Below are calculated values of the density of states near the Fermi level, maximum atomic spin moment and layer spacing for 6 sheets that contain phosphorus. The method is rVV10, and the program is the unnamed code.

```
crystal         form  DOS within 0.2 eV of the Fermi level (states/eV per atom)  max. spin moment of an atom (μB)  layer spacing (Å)
MnFePBr     3 layers                                                       0.68                               2.4              5.869
Fe2P2Se3S3  2 layers                                                       0.61                               3.2              6.546
VCrP2Se8    2 layers                                                       0.40                               2.7              6.450
NiPS4       2 layers                                                       0.39                               0.6              5.936
Mn2SbPSe6   2 layers                                                       0.38                               3.8              6.571
MnPSe3      2 layers                                                       0.27                               4.2              6.759
```

The maximum atomic spin moment of MnPSe3 is 4.2 μB, the largest in the table. The maximum atomic spin moment of NiPS4 is 0.6 μB, the smallest. Crystals with a larger layer spacing mostly have a larger maximum atomic spin moment as well. There are exceptions. NiPS4 does not fit the pattern when set beside MnFePBr. Its layer spacing is larger (5.936 Å against 5.869 Å). Its maximum atomic spin moment is smaller (0.6 μB against 2.4 μB). The maximum atomic spin moment averages 3.5 μB over the 3 crystals that contain manganese. Over the rest it averages 2.2 μB.